# Table of gap between filled and empty levels and maximum atomic spin moment for point defects in crystals that contain oxygen

The table lists the gap between filled and empty levels and maximum atomic spin moment of 14 point defects in crystals that contain oxygen, calculated with PBEsol in Quantum ESPRESSO.

| crystal | crystal structure | defect | gap between filled and empty levels (eV) | max. spin moment of an atom (μB) |
|---|---|---|---|---|
| NaFeO2 | C2/m | Co-doped, cell of 32 atoms | 0.03 | 3.6 |
| V2CrAuO7 | C2 | Cr interstitial, cell of 34 atoms | 0.00 | 2.4 |
| TiVAl2O6 | R-3 | Al-on-V antisite, cell of 40 atoms | 0.00 | 1.8 |
| SrCu2O2 | I4_1/amd | 25% Co | 0.15 | 1.7 |
| Sr2NiWO6 | I4/m | 8.33% N | 0.00 | 1.3 |
| HgPbO3 | R-3c | 16.7% N | 0.00 | 0.7 |
| ZrTiPb2O6 | Pmm2 | Ti-on-Pb antisite, cell of 30 atoms | 0.06 | 0.7 |
| SiO2 | P1 | F interstitial, cell of 25 atoms | 0.55 | 0.6 |
| Li8ZrO6 | R-3 | 8.33% N | 0.39 | 0.6 |
| MgZn3O4 | Pm | 6.25% N | 0.00 | 0.4 |
| LiAlO2 | P3m1 | Mg-doped, cell of 36 atoms | 0.00 | 0.3 |
| GeO2 | P3_221 | 16.7% Bi | 0.24 | 0.3 |
| Al2O3 | C2/m | As-doped, cell of 60 atoms | 0.36 | 0.2 |
| NaNbO3 | R-3 | Na vacancy, cell of 39 atoms | 0.00 | 0.1 |

Of all entries, Co-doped NaFeO2 has the largest maximum atomic spin moment, at 3.6 μB, and the Na vacancy in NaNbO3 the smallest, at 0.1 μB. No clear link between gap between filled and empty levels and maximum atomic spin moment appears here.